## Crystals of space group Pmn2_1 and their formation energy, density and volume per atom

Below you'll find the formation energy, density and volume per atom of 10 crystals of space group Pmn2_1. Everything was calculated in VASP at the PBE level. The mean atomic mass follows directly from the chemical formula, so no calculation was needed for it.

| crystal | formation energy (eV/atom) | density (g/cm³) | mean atomic mass (u) | volume per atom (Å³) |
|---|---|---|---|---|
| MgCoO2 | −1.65 | 4.0 | 28.81 | 12.04 |
| GaAlN2 | −0.93 | 4.6 | 31.18 | 11.19 |
| TiNbO4 | −2.81 | 5.0 | 34.13 | 11.35 |
| NbSbO4 | −2.06 | 4.0 | 46.44 | 19.42 |
| CoNiSiGe | −0.39 | 7.1 | 54.59 | 12.71 |
| In2PN | 0.06 | 5.5 | 68.66 | 20.66 |
| NiRuSiSn | −0.34 | 8.0 | 76.64 | 15.96 |
| Sc2SiPb | −0.47 | 6.1 | 81.30 | 22.06 |
| CuAgAs2Te2 | −0.02 | 5.8 | 96.08 | 27.64 |
| CuAg2Sn | 0.04 | 9.2 | 99.50 | 17.87 |

- Roughly speaking, crystals with a higher mean atomic mass tend to have a higher density too.
- One exception is CuAgAs2Te2 against CoNiSiGe: CuAgAs2Te2 has the higher mean atomic mass (96.08 u versus 54.59 u), but its density is lower, 5.8 g/cm³ versus 7.1 g/cm³.
- For CuAgAs2Te2, the heavier atoms would point to a higher density, but they are spread out more, 27.64 Å³ per atom versus 12.71 Å³ for CoNiSiGe. With density being mean atomic mass over volume per atom, that makes CuAgAs2Te2 the less dense one.
- Averaged over the 3 crystals that contain oxygen, density comes to 4.3 g/cm³. For all the others it's 6.6 g/cm³.